# On the density and volume per atom of crystals that contain cobalt

Calculations with PBEsol in Quantum ESPRESSO 7.5 gave the density and volume per atom listed here for 9 crystals that contain cobalt. The mean atomic mass was not a calculated result but followed from the formula.

```
crystal,mean atomic mass (u),density (g/cm³),volume per atom (Å³)
CoF3 (ReO3 type),28.98,3.61,13.320
CoNiSi4 (C2/m),38.33,5.04,12.633
LiCoSeO (R3m),40.21,5.41,12.346
Al3Co2Ni2 (R-3m),45.17,6.21,12.075
VCo2NiSi2 (P2_1/m),47.28,7.01,11.202
TlCo2Se2 (I4/mmm),96.04,8.51,18.740
CrCoCu (Imm2),58.16,9.03,10.691
CoNiPd2 (P2/m),82.62,10.74,12.776
CoIrRu (I4mm),117.41,15.45,12.616
```

CoIrRu had the highest density, 15.45 g/cm³, and CoF3 the lowest, 3.61 g/cm³. Crystals with a higher mean atomic mass mostly had a higher density as well. A counterexample was TlCo2Se2 compared with CrCoCu. Its mean atomic mass of 96.04 u exceeded the 58.16 u of CrCoCu, but its density of 8.51 g/cm³ was lower than the 9.03 g/cm³ of CrCoCu. The volume per atom was 18.740 Å³ for TlCo2Se2 and 10.691 Å³ for CrCoCu. That difference explained why TlCo2Se2 was the less dense one even though its atoms were heavier.